The table below lists the maximum zone-centre phonon frequency without LO shift, effective electron mass, formation energy and minimum optical phonon frequency of 8 crystals that contain selenium, as calculated with vdW-DF-cx in SIESTA 5.4.2.

```
crystal               max. phonon at Γ, no LO shift (cm⁻¹)  electron mass (mₑ)  formation energy (eV/atom)  min. optical phonon at Γ (cm⁻¹)
AlAgSeS (I2_12_12_1)                                430.59                0.18                       −0.71                            −28.1
MgZn4Se2S3 (R3m)                                    364.98                0.15                       −0.87                             26.0
AlCdSbSe (R3m)                                      337.65                0.08                       −0.38                             39.5
Al3CuP2Se2 (P-4m2)                                  448.90                0.40                       −0.58                             54.5
MgZnSe2 (P3m1)                                      297.87                0.14                       −0.94                             55.6
Sc2GaInSe6 (R3)                                     248.12                0.25                       −1.11                             58.1
ZnPbSeS (R3m)                                       221.62                0.49                       −0.64                             59.4
OsSnSe (Pmn2_1)                                     270.11                0.73                        0.01                             83.6
```

Of the crystals in the table, OsSnSe had the largest effective electron mass, at 0.73 mₑ, and AlCdSbSe the smallest, at 0.08 mₑ. Crystals with a larger effective electron mass tended to have a higher minimum optical phonon frequency as well. One exception was AlAgSeS, whose effective electron mass of 0.18 mₑ was larger than the 0.08 mₑ of AlCdSbSe, while its minimum optical phonon frequency, −28.1 cm⁻¹, was lower than that of AlCdSbSe, 39.5 cm⁻¹.

Negative entries in the phonon table marked imaginary frequencies. Where one appeared, the structure was not stable in the form that had been computed.